# Calculated minimum direct gap, volume per atom and effective hole mass for crystals that contain antimony

Here we turn to 6 crystals that contain antimony. Their minimum direct gap, volume per atom and effective hole mass, as calculated with vdW-DF-C09 in SIESTA, are listed in the table that follows.

| crystal | minimum direct gap (eV) | volume per atom (Å³) | hole mass (mₑ) |
|---|---|---|---|
| ScGe2SbSe5 (P3m1) | 0.705 | 24.1 | 0.406 |
| Al6SbAsP4 (C222) | 1.129 | 22.6 | 0.315 |
| Li2VSbO6 (R-3) | 1.987 | 9.9 | 1.977 |
| Ge2Sb2Te4S (R3m) | 0.524 | 29.0 | 0.560 |
| InSb3S6 (R3m) | 0.310 | 23.3 | 0.423 |
| ScGe2SbS5 (P3m1) | 0.782 | 21.1 | 0.559 |

In most cases, a crystal with a larger minimum direct gap has a smaller volume per atom, though this should be read as a tendency rather than a strict rule. The tendency does not hold for ScGe2SbSe5 and InSb3S6. With a larger minimum direct gap (0.705 eV against 0.310 eV), ScGe2SbSe5 still has a larger volume per atom (24.1 Å³ against 23.3 Å³). In the table, Ge2Sb2Te4S has the largest volume per atom and Li2VSbO6 the smallest, with values of 29.0 Å³ and 9.9 Å³ respectively.